### Results for point defects in crystals that contain sodium: maximum atomic spin moment and maximum gap near the Fermi level

The following table holds the maximum atomic spin moment and maximum gap near the Fermi level of 8 point defects in crystals that contain sodium. All values come from calculations with mBJ in VASP 6.6.1. A relaxation with PBEsol precedes these calculations and fixes the structures.

```
crystal   crystal structure                                                                defect  max. spin moment of an atom (μB)  max. gap near the Fermi level (eV)
Na3ClO                Pm-3m                                                                 25% P                             0.459                               3.624
Na3SbSe4              I-43m                                            As-doped, cell of 32 atoms                             0.436                               0.686
NaF               rock salt                                            Pb-doped, cell of 32 atoms                             0.403                               5.769
NaScO2                 R-3m  Cd-doped, +4.5% biaxial strain in the (0001) plane, cell of 28 atoms                             0.351                               3.727
NaI               rock salt                                      I interstitial, cell of 33 atoms                             0.350                               3.443
Na6BiP                P-6m2                            Na vacancy (3-fold site), cell of 23 atoms                             0.159                               0.774
KNaI2                  R-3m                                           K vacancy, cell of 27 atoms                             0.110                               5.648
Na3SbO3               I-43m                                     Li interstitial, cell of 29 atoms                             0.025                               2.593
```

The maximum atomic spin moment is largest for Na3ClO with 25% P, at 0.459 μB, and smallest for the Li interstitial in Na3SbO3, at 0.025 μB. We find no clear connection between the maximum gap near the Fermi level and the maximum atomic spin moment here.